**The surface energy, band gap, ionisation energy and electron affinity of films with (10-10) faces**

For 9 films with (10-10) faces, the table gives the surface energy, band gap, ionisation energy and electron affinity as calculated with PBE in GPAW.

```json
[
  {"crystal": "BN(10-10)", "crystal structure": "wurtzite", "film": "13.3 Å", "surface energy (J/m²)": 1.95, "band gap (eV)": 3.9, "ionisation energy (eV)": 6.460, "electron affinity (eV)": 2.6},
  {"crystal": "ScAl3O6(10-10)", "crystal structure": "P-3m1", "film": "8.2 Å", "surface energy (J/m²)": 1.08, "band gap (eV)": 3.1, "ionisation energy (eV)": 6.255, "electron affinity (eV)": 3.1},
  {"crystal": "MgZn5O6(10-10)", "crystal structure": "P31m", "film": "4.9 Å", "surface energy (J/m²)": 0.94, "band gap (eV)": 1.9, "ionisation energy (eV)": 6.150, "electron affinity (eV)": 4.3},
  {"crystal": "ZnO(10-10)", "crystal structure": "wurtzite", "film": "8.5 Å", "surface energy (J/m²)": 0.85, "band gap (eV)": 1.0, "ionisation energy (eV)": 5.812, "electron affinity (eV)": 4.8},
  {"crystal": "Cd6TeSe2S3(10-10)", "crystal structure": "P31m", "film": "13.0 Å", "surface energy (J/m²)": 0.24, "band gap (eV)": 1.3, "ionisation energy (eV)": 5.678, "electron affinity (eV)": 4.4},
  {"crystal": "K2PtF6(10-10)", "crystal structure": "P-3m1", "film": "5.1 Å", "surface energy (J/m²)": 0.19, "band gap (eV)": 2.4, "ionisation energy (eV)": 5.559, "electron affinity (eV)": 3.1},
  {"crystal": "HgSe(10-10)", "crystal structure": "P3_221", "film": "8.7 Å", "surface energy (J/m²)": 0.38, "band gap (eV)": 1.1, "ionisation energy (eV)": 5.558, "electron affinity (eV)": 4.5},
  {"crystal": "InN(10-10)", "crystal structure": "wurtzite", "film": "15.5 Å", "surface energy (J/m²)": 1.20, "band gap (eV)": 0.2, "ionisation energy (eV)": 5.154, "electron affinity (eV)": 5.0},
  {"crystal": "PbSnS2(10-10)", "crystal structure": "R-3m", "film": "7.3 Å", "surface energy (J/m²)": 0.22, "band gap (eV)": 0.8, "ionisation energy (eV)": 5.015, "electron affinity (eV)": 4.2}
]
```

As a tendency, crystals whose ionisation energy is higher also have a larger band gap. The tendency does not hold for ZnO(10-10) and K2PtF6(10-10): the ionisation energy of ZnO(10-10) is higher (5.812 eV against 5.559 eV), but its band gap, 1.0 eV, is smaller than that of K2PtF6(10-10), 2.4 eV. The ionisation energy ranges from 5.015 eV for PbSnS2(10-10) to 6.460 eV for BN(10-10).